# Films with (11-20) faces: work function, density of states near the Fermi level, surface energy and mean nearest-neighbour distance

For 9 films with (11-20) faces, the table gives the work function, density of states near the Fermi level, surface energy and mean nearest-neighbour distance as calculated with PBE in Quantum ESPRESSO.

| crystal | crystal structure | film | work function (eV) | DOS within 0.2 eV of the Fermi level (states/eV per atom) | surface energy (J/m²) | mean nearest-neighbour distance (Å) |
|---|---|---|---|---|---|---|
| TaNbC2(11-20) | P-6m2 | 6.2 Å | 4.134 | 0.61 | 3.3 | 2.10 |
| IrRu(11-20) | WC type | 8.2 Å | 4.740 | 1.59 | 3.3 | 2.59 |
| RhRu(11-20) | R-3m | 4.0 Å | 4.453 | 1.61 | 2.6 | 2.52 |
| Hf3N2(11-20) | R-3m | 11.3 Å | 3.210 | 0.47 | 2.4 | 2.19 |
| Rh(11-20) | hcp | 6.8 Å | 4.572 | 2.00 | 2.4 | 2.62 |
| NiCu(11-20) | R-3m | 7.5 Å | 4.422 | 1.08 | 2.0 | 2.43 |
| ZrTiCS(11-20) | R3m | 8.4 Å | 3.437 | 0.54 | 2.0 | 2.22 |
| AlAg(11-20) | R-3m | 7.4 Å | 4.366 | 0.34 | 0.8 | 2.76 |
| GePb2C(11-20) | R3m | 8.2 Å | 3.796 | 0.37 | −0.1 | 2.26 |

As a rule, where the work function is larger, the mean nearest-neighbour distance is larger too. Compare TaNbC2(11-20) with ZrTiCS(11-20): TaNbC2(11-20) has the larger work function, 4.134 eV against 3.437 eV, while its mean nearest-neighbour distance of 2.10 Å is smaller than the 2.22 Å of ZrTiCS(11-20). At the top of the range for mean nearest-neighbour distance stands AlAg(11-20) with 2.76 Å. At the bottom stands TaNbC2(11-20) with 2.10 Å.